The table lists the formation energy, elastic constant C13, heat capacity at 300 K and Grüneisen parameter of 14 crystals that contain aluminium, which we calculate with PET-OMAD-S in UPET.

\begin{tabular}{lrrrrr}
\hline
crystal & structure & formation energy (eV/atom) & C13 (GPa) & isobaric heat capacity at 300 K (J/(K·mol of atoms)) & Grüneisen parameter at 300 K \\
\hline
Y2ScAlN4 & R-3m & -1.67 & 96 & 20.1 & 2.188 \\
AlRh & NiAs type & -0.76 & 156 & 22.9 & 1.766 \\
SrAl2H2 & P-3m1 & -0.33 & 20 & 17.7 & 1.423 \\
LiAlTe2 & I-42d & -0.66 & 26 & 22.9 & 0.859 \\
AlGaCdS4 & I-4 & -0.84 & 33 & 22.2 & 0.615 \\
Al2CdTe4 & I-4 & -0.40 & 24 & 23.6 & 0.611 \\
AlIn2AsP2 & I-4m2 & -0.30 & 53 & 22.5 & 0.526 \\
Al2GaSb2P & P3m1 & -0.21 & 32 & 22.7 & 0.496 \\
Al2GaP3 & I-4m2 & -0.51 & 62 & 21.2 & 0.491 \\
Al3InP4 & R3m & -0.46 & 44 & 21.3 & 0.487 \\
AlBSb2 & R3m & 0.31 & 36 & 21.4 & 0.462 \\
Al2InAs2P & I-4m2 & -0.37 & 53 & 22.4 & 0.454 \\
AlGa2SbP2 & I-4m2 & -0.31 & 51 & 22.3 & 0.386 \\
Al4Sb3As & P3m1 & -0.17 & 27 & 22.7 & 0.337 \\
\hline
\end{tabular}

At 2.188, the Grüneisen parameter of Y2ScAlN4 exceeds that of every other crystal here, and at 0.337, the Grüneisen parameter of Al4Sb3As falls below all the rest. A larger Grüneisen parameter tends to go with a lower formation energy in this set. An exception is SrAl2H2, whose Grüneisen parameter of 1.423 is larger than that of Al2GaP3 (0.491), while its formation energy, −0.33 eV/atom, is higher than that of Al2GaP3, −0.51 eV/atom. The mean Grüneisen parameter reaches 0.473 among the 6 crystals that contain phosphorus and 1.033 among the rest.